## Mean nearest-neighbour distance and formation energy of crystals that contain germanium

We calculated the mean nearest-neighbour distance and formation energy of 11 crystals that contain germanium at the SevenNet-0+D3(BJ) level with SevenNet. The values are listed in the table below. The mean atomic mass is fixed by the chemical formula and is therefore not a result of the calculations.

| crystal | structure | mean nearest-neighbour distance (Å) | formation energy (eV/atom) | mean atomic mass (u) |
|---|---|---|---|---|
| In2SiGeO7 | Imma | 1.90 | -2.01 | 40.21 |
| ZrHfGe2O8 | I-4 | 1.85 | -2.68 | 45.25 |
| SiGeN2O | P2_1 | 1.70 | -1.20 | 28.95 |
| Zr2HfGeO8 | Pmm2 | 2.03 | -2.91 | 46.80 |
| Si3GeN4O2 | P1 | 1.69 | -1.48 | 24.49 |
| Li2GePbS4 | I-4 | 2.36 | -0.85 | 52.74 |
| SiGeSn2O8 | I-4 | 1.80 | -1.93 | 38.84 |
| SiGeO4 | P2 | 1.67 | -2.27 | 27.45 |
| Li2GePbSe4 | I-4 | 2.50 | -0.68 | 76.20 |
| In4SiGe3O14 | R-3m | 1.93 | -1.87 | 42.24 |
| HfGeO4 | Pc | 1.88 | -2.68 | 52.52 |

The mean atomic mass and the mean nearest-neighbour distance are positively correlated in this set, in that a higher mean atomic mass usually goes together with a larger mean nearest-neighbour distance. The trend does not hold for ZrHfGe2O8 and In2SiGeO7. The mean atomic mass is higher for ZrHfGe2O8 (45.25 u) than for In2SiGeO7 (40.21 u), but the mean nearest-neighbour distance of ZrHfGe2O8, 1.85 Å, is smaller than the 1.90 Å of In2SiGeO7.